### Films with (110) faces: mean nearest-neighbour distance and work function

The table lists the mean nearest-neighbour distance and work function of 19 films with (110) faces. All values were calculated with PBE in the unnamed code.

| crystal | crystal structure | film | mean nearest-neighbour distance (Å) | work function (eV) |
|---|---|---|---|---|
| IrO2(110) | rutile | 6.4 Å | 1.9712 | 5.980 |
| Ag5Se3S2(110) | – | 10 Å, S at the surface | 2.4552 | 5.872 |
| CoPt(110) | P4/mmm | 7.6 Å | 2.5684 | 5.055 |
| Co2PdPt(110) | Pmmm | 6.5 Å | 2.5866 | 5.051 |
| Zn2AuPd(110) | Heusler | 6.6 Å | 2.6664 | 4.701 |
| AlFeCo2(110) | – | 8 Å, Al at the surface | 2.4124 | 4.691 |
| TaNbRu2(110) | P4/mmm | 8.7 Å | 2.6518 | 4.629 |
| NiMoSi(110) | half-Heusler | 4.0 Å | 2.3477 | 4.598 |
| FeNi(110) | P4/mmm | 7.0 Å | 2.4729 | 4.584 |
| Co(110) | fcc | 8.7 Å | 2.3915 | 4.439 |
| Mn2FeCo(110) | F-43m | 4.0 Å | 2.3703 | 4.416 |
| In2Sn(110) | – | 15 Å, Sn at the surface | 3.3327 | 4.201 |
| VSiGe(110) | F222 | 4.1 Å | 2.4334 | 4.150 |
| TiCo(110) | CsCl type | 12.7 Å | 2.5163 | 4.113 |
| B7Sb2P5(110) | – | 11 Å, Sb at the surface | 1.9636 | 4.000 |
| TiTaSi4(110) | C2/m | 3.4 Å | 2.4459 | 3.911 |
| Li2PtSb(110) | F-43m | 4.5 Å | 2.5936 | 3.670 |
| HfTi2(110) | C2/m | 8.8 Å | 2.7650 | 3.547 |
| Ta3Mo3N4(110) | P4mm | 4.3 Å | 2.1054 | 3.504 |

Work function and mean nearest-neighbour distance show no clear relation in this table. Averaged over the 3 crystals that contain titanium, the work function is 3.857 eV. Averaged over the rest, it is 4.596 eV.